This table lists the lattice parameter a and density of 12 crystals with the rock-salt structure. All values were calculated with HISS in the unnamed code.

```
crystal	a (Å)	density (g/cm³)
MgO	4.19	3.647
GaP	5.09	5.080
GaAs	5.30	6.447
GaSb	5.71	6.828
PbS	5.95	7.542
GaN	4.18	7.620
PbTe	6.50	8.100
PbSe	6.15	8.157
GaBi	5.90	8.999
TaP	5.01	11.204
TaAs	5.20	12.112
TaN	4.37	15.549
```

Now compare lattice parameter a and density. In this table there is no clear relation between them. Take GaP and TaP. By lattice parameter a they are almost twins, at 5.09 Å and 5.01 Å. By density they differ clearly, at 5.080 g/cm³ and 11.204 g/cm³.